### Table of density and mean nearest-neighbour distance for crystals of three elements

Listed below are 9 crystals of three elements with their density and mean nearest-neighbour distance, calculated in VASP at the PBEsol level.

\begin{tabular}{lrrr}
\hline
crystal & structure & density (g/cm³) & mean nearest-neighbour distance (Å) \\
\hline
ZnAlPd4 & Pmn2\_1 & 10.18 & 2.5495 \\
Ta3NbSi4 & Pmmm & 10.05 & 2.5803 \\
Hg2TeSe & C2/m & 9.96 & 2.7980 \\
Ge2Sb2Te5 & P-1 & 6.34 & 2.8751 \\
TiNbSi4 & Pmma & 4.90 & 2.4991 \\
Cs3RbF4 & Pm-3m & 4.56 & 2.9430 \\
CaAsP2 & C2/m & 3.62 & 2.4184 \\
Ca2GaSi & Amm2 & 3.04 & 2.8037 \\
CaCrS4 & I4\_1/amd & 2.57 & 2.1927 \\
\hline
\end{tabular}

Ordering the crystals by density gives no recognisable order in the mean nearest-neighbour distance. In the table, the mean nearest-neighbour distance of Cs3RbF4 (2.9430 Å) is the largest, and that of CaCrS4 (2.1927 Å) the smallest.